Calculated density and volume per atom for crystals that contain tantalum

For 11 crystals that contain tantalum I computed the density and volume per atom using PBEsol as implemented in VASP 6.6.1. The values are collected below. The column with mean atomic mass is taken from the formula, not from any calculation.

```
crystal            mean atomic mass (u)  density (g/cm³)  volume per atom (Å³)
K4TaNb3O12 (Cmmm)                  40.4              5.3                 12.67
TaO2 (P4_2/mnm)                    71.0             10.1                 11.67
TaVN2 (P4/mmm)                     65.0             11.2                  9.62
TaCo (CsCl type)                  119.9             14.4                 13.84
Ta3Cu (I4/mmm)                    151.6             15.4                 16.39
TaAs (rock salt)                  127.9             12.0                 17.69
TaRe (Cmmm)                       183.6             19.1                 15.93
K2TaNbO6 (P4/mmm)                  44.8              5.9                 12.67
K8Ta5Nb3O24 (P1)                   47.0              6.1                 12.72
TaS (WC type)                     106.5             11.8                 15.04
Ta3W (Fm-3m)                      181.7             17.6                 17.11
```

There is a tendency for the mean atomic mass to be higher in crystals whose volume per atom is larger, but it does not hold for every pair. TaAs does not fit this: its volume per atom is larger than that of TaRe (17.69 Å³ against 15.93 Å³), yet its mean atomic mass is lower (127.9 u against 183.6 u). The largest volume per atom here belongs to TaAs, at 17.69 Å³. At the other end is TaVN2, with 9.62 Å³.